### The mean nearest-neighbour distance and density of crystals of space group Pm-3n

Collected here are the mean nearest-neighbour distance and density of 7 crystals of space group Pm-3n, as obtained from PBEsol calculations in VASP. The mean atomic mass follows from the chemical formula alone and is not a result of the calculations.

| crystal | mean nearest-neighbour distance (Å) | density (g/cm³) | mean atomic mass (u) |
|---|---|---|---|
| Nb3Bi | 2.73 | 10.843 | 121.9 |
| Ta3Pt | 2.64 | 18.093 | 184.5 |
| Nb3As | 2.62 | 8.957 | 88.4 |
| TiMo3 | 2.57 | 8.981 | 83.9 |
| AlRu3 | 2.47 | 9.979 | 82.5 |
| V3Ni | 2.37 | 7.168 | 52.9 |
| Cr3Ir | 2.36 | 11.951 | 87.1 |

A tendency can be seen for the mean nearest-neighbour distance to be larger in crystals whose mean atomic mass is higher. Cr3Ir and AlRu3 run against this tendency: the mean atomic mass of Cr3Ir is higher (87.1 u against 82.5 u), yet its mean nearest-neighbour distance is smaller (2.36 Å against 2.47 Å). With 2.73 Å, Nb3Bi shows the largest mean nearest-neighbour distance of the set, whereas Cr3Ir, at 2.36 Å, shows the smallest mean nearest-neighbour distance.